**Formation energy, Debye temperature, mean nearest-neighbour distance and Young's modulus for a set of crystals that contain silver**

Each row is one of 14 crystals that contain silver. The columns give the formation energy, Debye temperature, mean nearest-neighbour distance and Young's modulus. These are calculated values, obtained with PBE in VASP.

| crystal | structure | formation energy (eV/atom) | elastic Debye temperature (K) | mean nearest-neighbour distance (Å) | Young's modulus (GPa) |
|---|---|---|---|---|---|
| AgIrW2 | Pmm2 | 0.24 | 343.24 | 2.780 | 307.86 |
| Ag2S | Cmcm | −0.07 | 138.54 | 2.443 | 22.45 |
| AgSbS2 | R3m | −0.13 | 202.79 | 2.582 | 42.32 |
| MgAgSb | P4/nmm | −0.14 | 184.18 | 2.929 | 40.78 |
| MgAgP | Pnma | −0.31 | 238.28 | 2.575 | 48.40 |
| K2AgBi | Cmcm | −0.34 | 134.41 | 3.238 | 20.67 |
| CuAgBr2 | R3m | −0.36 | 134.24 | 2.533 | 20.26 |
| Na4Ag2SbAs | Amm2 | −0.38 | 211.53 | 2.867 | 36.92 |
| TaAgS3 | R3c | −0.54 | 208.13 | 2.364 | 49.30 |
| AlAgSeS | Cc | −0.69 | 248.27 | 2.385 | 52.94 |
| ZnAg2SnO4 | C2/m | −1.03 | 300.25 | 2.096 | 87.28 |
| ScAgS2 | R3m | −1.22 | 284.54 | 2.519 | 63.37 |
| TaAg2SbO6 | R-3 | −1.46 | 449.19 | 2.089 | 209.35 |
| KLi2AgF4 | I-4 | −2.37 | 257.68 | 2.047 | 32.51 |

Crystals with a higher Debye temperature mostly have a higher Young's modulus as well. There are exceptions. The trend does not hold for KLi2AgF4 and TaAgS3. Debye temperature: 257.68 K for KLi2AgF4, 208.13 K for TaAgS3. Young's modulus: 32.51 GPa for KLi2AgF4, 49.30 GPa for TaAgS3. So KLi2AgF4 has the higher Debye temperature, but its Young's modulus is lower. Na4Ag2SbAs and AgSbS2 also break the trend. Debye temperature: 211.53 K for Na4Ag2SbAs, 202.79 K for AgSbS2. Young's modulus: 36.92 GPa for Na4Ag2SbAs, 42.32 GPa for AgSbS2. So Na4Ag2SbAs has the higher Debye temperature but the lower Young's modulus. The Young's modulus is highest for AgIrW2 and lowest for CuAgBr2. The values are 307.86 GPa and 20.26 GPa.

Whether a crystal can be made is not shown by these calculations. Some entries are known only in theory.